The table lists net spin moment per atom, work function and surface energy for 6 films that contain chromium, all computed with LDA in Quantum ESPRESSO.

```
crystal          crystal structure    film  net moment per atom (μB)  work function (eV)  surface energy (J/m²)
CrAgTeSe(11-20)                R3m   5.6 Å                      0.75               5.086                  0.603
CrCuSe2(11-20)                 R3m   7.3 Å                      0.75               4.880                  0.668
MnCrGe2(110)               Heusler   4.1 Å                      1.14               4.896                  1.209
CrSb(10-10)              NiAs type  10.1 Å                      1.37               5.002                  1.332
CrCoAs(100)                 P4/nmm   7.0 Å                      0.67               4.835                  2.126
Cr3Fe2(100)                   C2/m   5.7 Å                      0.41               4.687                  3.721
```

- The largest work function belongs to CrAgTeSe(11-20) (5.086 eV) and the smallest to Cr3Fe2(100) (4.687 eV).
- The surface energy and the work function tend to move in opposite directions: higher surface energy, smaller work function.
- Compare CrSb(10-10) and CrCuSe2(11-20): the surface energy of CrSb(10-10) is higher (1.332 J/m² against 0.668 J/m²), while its work function is larger (5.002 eV against 4.880 eV).